Calculated mean nearest-neighbour distance and minimum direct gap of crystals that contain boron

The mean nearest-neighbour distance and minimum direct gap of 12 crystals that contain boron are given below. These values come from calculations with GFN1-xTB in tblite 0.8.0.

```
crystal          mean nearest-neighbour distance (Å)  minimum direct gap (eV)
BN (R3m)                                       1.446                      4.0
AlB5PN5 (Cm)                                   1.528                      0.2
B4PN3 (P3m1)                                   1.616                      1.8
B4AsN3 (P3m1)                                  1.628                      1.2
B7As2N5 (I-4m2)                                1.690                      3.1
B3P2N (Imm2)                                   1.732                      2.4
B5P4N (Cm)                                     1.831                      2.1
BAs (R-3m)                                     1.891                      2.8
ScB7P8 (P-6m2)                                 1.911                      0.4
B3AsP2 (Imm2)                                  1.988                      2.6
B5As2P3 (Imm2)                                 1.991                      2.0
B3As2P (Imm2)                                  2.004                      2.4
```

Does the mean nearest-neighbour distance follow the minimum direct gap? For these crystals, no clear pattern emerges. Look at the column for the mean nearest-neighbour distance. Its largest entry, 2.004 Å, is that of B3As2P. Its smallest entry, 1.446 Å, is that of BN.